**Table of maximum shift of a host atom and gap between filled and empty levels for zirconium interstitials in crystals that contain oxygen**

Below you will find 6 zirconium interstitials in crystals that contain oxygen, each with its maximum shift of a host atom and gap between filled and empty levels as calculated in Quantum ESPRESSO with PBEsol.

```json
[
  {"crystal": "ZrHf2TiO8", "crystal structure": "Pm", "defect": "Zr interstitial, cell of 25 atoms", "max. shift of a host atom (Å)": 0.69, "gap between filled and empty levels (eV)": 0.18},
  {"crystal": "Zr2HfTiO8", "crystal structure": "I-4", "defect": "Zr interstitial, cell of 25 atoms", "max. shift of a host atom (Å)": 0.27, "gap between filled and empty levels (eV)": 0.31},
  {"crystal": "ZrHf3O8", "crystal structure": "P-4m2", "defect": "Zr interstitial, cell of 49 atoms", "max. shift of a host atom (Å)": 0.19, "gap between filled and empty levels (eV)": 1.08},
  {"crystal": "ZrO2", "crystal structure": "P4_2/nmc", "defect": "Zr interstitial, cell of 25 atoms", "max. shift of a host atom (Å)": 0.20, "gap between filled and empty levels (eV)": 1.33},
  {"crystal": "Zr3TiO8", "crystal structure": "I-42m", "defect": "Zr interstitial, cell of 25 atoms", "max. shift of a host atom (Å)": 0.25, "gap between filled and empty levels (eV)": 0.36},
  {"crystal": "Zr3HfO8", "crystal structure": "I-42m", "defect": "Zr interstitial, cell of 25 atoms", "max. shift of a host atom (Å)": 0.23, "gap between filled and empty levels (eV)": 0.67}
]
```

On the whole, the gap between filled and empty levels goes down as the maximum shift of a host atom goes up: where the maximum shift of a host atom is larger, the gap between filled and empty levels is mostly smaller. The tendency does not hold for the Zr interstitial in ZrO2 and the Zr interstitial in ZrHf3O8. Although the Zr interstitial in ZrO2 has a larger maximum shift of a host atom (0.20 Å against 0.19 Å), its gap between filled and empty levels (1.33 eV) is larger than that of the Zr interstitial in ZrHf3O8 (1.08 eV). The Zr interstitial in ZrHf2TiO8 has the largest maximum shift of a host atom in the table, at 0.69 Å. The smallest maximum shift of a host atom belongs to the Zr interstitial in ZrHf3O8, at 0.19 Å.